# The ionisation energy, mean nearest-neighbour distance and band gap of films with (0001) faces

For 8 films with (0001) faces, the ionisation energy, mean nearest-neighbour distance and band gap were computed with PBEsol in the unnamed code, and the results appear in the table.

```
crystal         crystal structure                    film  ionisation energy (eV)  mean nearest-neighbour distance (Å)  band gap (eV)
Te(0001)                   P3_221                  11.9 Å                    5.25                               3.0491           0.20
BaMo3Te3(0001)             P6_3/m                   4.6 Å                    4.65                               2.7177           0.77
Mg3P2(0001)                 P-3m1                  13.0 Å                    3.90                               2.5600           1.70
LaOF(0001)                   R-3m                   6.7 Å                    5.62                               2.4103           4.21
In2O3(0001)                  R-3c                  12.1 Å                    6.40                               2.0879           1.29
Si3As3N(0001)              P6_3/m                   7.7 Å                    4.73                               2.0365           0.54
Si3N4(0001)                P6_3/m                   5.8 Å                    6.22                               1.6630           2.33
Si7S2O12(0001)                  –  13 Å, S at the surface                    7.14                               1.6489           2.93
```

The highest ionisation energy belonged to Si7S2O12(0001) (7.14 eV), the lowest to Mg3P2(0001) (3.90 eV). Crystals with a higher ionisation energy mostly had a smaller mean nearest-neighbour distance. Not every pair followed this tendency. Te(0001) had the higher ionisation energy (5.25 eV against 3.90 eV for Mg3P2(0001)), yet its mean nearest-neighbour distance was larger: 3.0491 Å against 2.5600 Å. Although the ionisation energy of BaMo3Te3(0001) (4.65 eV) was close to that of Si3As3N(0001) (4.73 eV), their mean nearest-neighbour distances differed markedly, at 2.7177 Å and 2.0365 Å.